Formation energy, density and volume per atom calculated for crystals that contain rhenium

The table contains 10 crystals that contain rhenium together with their formation energy, density and volume per atom, which were calculated with PBE+D3(BJ) in GPAW 26.7.0. The mean atomic mass followed from the formula and was therefore not one of the calculated results.

```
crystal            formation energy (eV/atom)  mean atomic mass (u)  density (g/cm³)  volume per atom (Å³)
ReMoSn2S8 (P3m1)                       -0.407                  64.7            5.497                19.535
ReMoS4 (Pmma)                          -0.725                  68.4            6.692                16.974
ReWSn2S8 (P3m1)                        -0.391                  72.0            6.117                19.544
ReMo3Se4S4 (P3m1)                      -0.698                  76.5            6.965                18.243
Re3MoSe3S5 (Pm)                        -0.486                  87.6            8.123                17.916
Re3S4Cl (P-1)                          -0.679                  90.3            7.491                20.013
ReW3Se6S2 (P3m1)                       -0.539                 106.3            9.304                18.974
Re4TeSe5S2 (P3m1)                      -0.142                 111.0            9.800                18.800
ReW3Se8 (Pmm2)                         -0.450                 114.1            9.626                19.687
TaReTe2S2 (P3m1)                       -0.424                 114.4            9.139                20.789
```

Of all the crystals in the table, Re4TeSe5S2 had the highest density (9.800 g/cm³), and ReMoSn2S8 had the lowest density (5.497 g/cm³). I found that a higher density usually went together with a higher mean atomic mass. The trend was broken by Re4TeSe5S2 and TaReTe2S2: although the density of Re4TeSe5S2 (9.800 g/cm³) was higher than that of TaReTe2S2 (9.139 g/cm³), its mean atomic mass (111.0 u) was lower than that of TaReTe2S2 (114.4 u). TaReTe2S2 was the less dense of the two despite its heavier atoms. This was because its volume per atom, 20.789 Å³, was larger than that of Re4TeSe5S2, 18.800 Å³. For the 5 crystals that contain selenium, the mean density came to 8.764 g/cm³, compared with 6.987 g/cm³ for all the others.